Comparing maximum zone-centre phonon frequency without LO shift and density across crystals of two elements

This table lists the maximum zone-centre phonon frequency without LO shift and density of 8 crystals of two elements. The values were calculated with PBE in GPAW 26.7.0.

```json
[
  {"crystal": "NiCu3", "structure": "I4/mmm", "max. phonon at Γ, no LO shift (cm⁻¹)": 255.57, "density (g/cm³)": 8.867},
  {"crystal": "RuTe2", "structure": "Pnnm", "max. phonon at Γ, no LO shift (cm⁻¹)": 221.78, "density (g/cm³)": 8.487},
  {"crystal": "AgI", "structure": "rock salt", "max. phonon at Γ, no LO shift (cm⁻¹)": 50.51, "density (g/cm³)": 6.653},
  {"crystal": "ZrSe2", "structure": "P4_2/nmc", "max. phonon at Γ, no LO shift (cm⁻¹)": 223.25, "density (g/cm³)": 5.701},
  {"crystal": "Ge7Pb", "structure": "Amm2", "max. phonon at Γ, no LO shift (cm⁻¹)": 257.63, "density (g/cm³)": 5.657},
  {"crystal": "TaS4", "structure": "P4/mcc", "max. phonon at Γ, no LO shift (cm⁻¹)": 359.94, "density (g/cm³)": 5.357},
  {"crystal": "Al2Rh", "structure": "P4/mmm", "max. phonon at Γ, no LO shift (cm⁻¹)": 354.28, "density (g/cm³)": 5.078},
  {"crystal": "Si3Ge7", "structure": "R3m", "max. phonon at Γ, no LO shift (cm⁻¹)": 453.75, "density (g/cm³)": 4.314}
]
```

The columns for maximum zone-centre phonon frequency without LO shift and density show a trend. The density mostly decreases as the maximum zone-centre phonon frequency without LO shift increases. Comparing NiCu3 and AgI shows an exception. The maximum zone-centre phonon frequency without LO shift is higher for NiCu3 (255.57 cm⁻¹) than for AgI (50.51 cm⁻¹). The density, however, is higher for NiCu3 (8.867 g/cm³) than for AgI (6.653 g/cm³). NiCu3 has a maximum zone-centre phonon frequency without LO shift of 255.57 cm⁻¹, and Ge7Pb has 257.63 cm⁻¹. These are nearly the same. Their values of density, 8.867 g/cm³ and 5.657 g/cm³, are clearly different. The table spans values of the density from 4.314 g/cm³ to 8.867 g/cm³. The top value is found for NiCu3. The bottom value is found for Si3Ge7.